Worked example: formation energy, mean nearest-neighbour distance and band gap of crystals that contain bromine

The table below lists the calculated formation energy, mean nearest-neighbour distance and band gap of 9 crystals that contain bromine, obtained with PBE+D4 in CP2K 2026.2. The mean atomic mass is not a calculated result: it follows directly from the formula.

```
crystal    structure  formation energy (eV/atom)  mean nearest-neighbour distance (Å)  band gap (eV)  mean atomic mass (u)
Hg2BrN           R3m                      0.3827                               2.3611           0.00                   124
KHgBr3          R-3c                     -1.1856                               2.9098           0.26                    96
Rb3NaBr4       Pm-3m                     -1.8527                               3.4018           3.74                    75
LaSbBr2N2       Pmm2                     -0.6289                               2.4597           0.00                    75
Sr2BrN          R-3m                     -1.4390                               2.7863           1.91                    67
RbNa3Br4       Pm-3m                     -1.7417                               3.1732           3.63                    59
Cu2BrN         P-4m2                      0.3388                               2.0943           0.00                    55
KBrO3            R3m                     -0.5886                               1.9486           3.39                    33
NaBrO3         P2_13                     -0.5984                               1.8582           4.06                    30
```

Reading down the column, Rb3NaBr4 has the largest mean nearest-neighbour distance, 3.4018 Å, and NaBrO3 the smallest, 1.8582 Å. Next, set mean nearest-neighbour distance against formation energy. On the whole, the crystals with a larger mean nearest-neighbour distance are those with a lower formation energy. Against the tendency, Hg2BrN combines a larger mean nearest-neighbour distance than NaBrO3 (2.3611 Å against 1.8582 Å) with a formation energy that is higher (0.3827 eV/atom against -0.5984 eV/atom).